The table lists the mean nearest-neighbour distance and density of 16 crystals that contain oxygen, calculated with MACE-MPA-0 in MACE. The formula alone fixes the mean atomic mass, so this column does not depend on the calculations.

```
crystal            structure  mean atomic mass (u)  mean nearest-neighbour distance (Å)  density (g/cm³)
Si4GeSnO12              C222                 27.54                                 1.65             2.92
TaBiO4                  Cmmm                 75.65                                 2.06             8.63
La2MgTiO6                R-3                 44.60                                 2.07             5.97
MgCuO2                P4/mmm                 29.96                                 2.12             5.20
AlGaO3      cubic perovskite                 28.94                                 2.01             4.70
TiTaO4                I4_1md                 48.80                                 2.00             7.06
Sr2RhO4               I4/mmm                 48.88                                 2.14             5.72
NbRuPb2O6             P4/mmm                 70.44                                 2.16             8.65
LiHf2AlO6               Pmm2                 48.69                                 1.98             6.27
Ba2SnO4                 Pbam                 65.34                                 2.29             6.13
Ba2ZnCuO4             P4/mmm                 58.45                                 2.09             5.36
SiGeO4                    Cm                 27.45                                 1.66             2.37
NbCrO4                I4_1md                 34.82                                 1.97             5.09
TaNbAg2O6                R-3                 58.56                                 2.10             7.74
Hf2WSiO8                P3m1                 58.07                                 1.79             3.71
SiCO4                    I-4                 17.35                                 1.44             2.67
```

The lowest density belongs to SiGeO4 (2.37 g/cm³), the highest density to NbRuPb2O6 (8.65 g/cm³). Crystals with a higher mean atomic mass mostly have a higher density as well. The tendency does not hold for Ba2ZnCuO4 and LiHf2AlO6. Although Ba2ZnCuO4 has a higher mean atomic mass (58.45 u against 48.69 u), its density is lower than that of LiHf2AlO6 (5.36 g/cm³ against 6.27 g/cm³). Density divides the mean atomic mass by the volume per atom. The heavier atoms of Ba2ZnCuO4 raise the numerator, but its volume per atom of 18.093 Å³, against 12.898 Å³ for LiHf2AlO6, raises the denominator even more, so Ba2ZnCuO4 is less dense.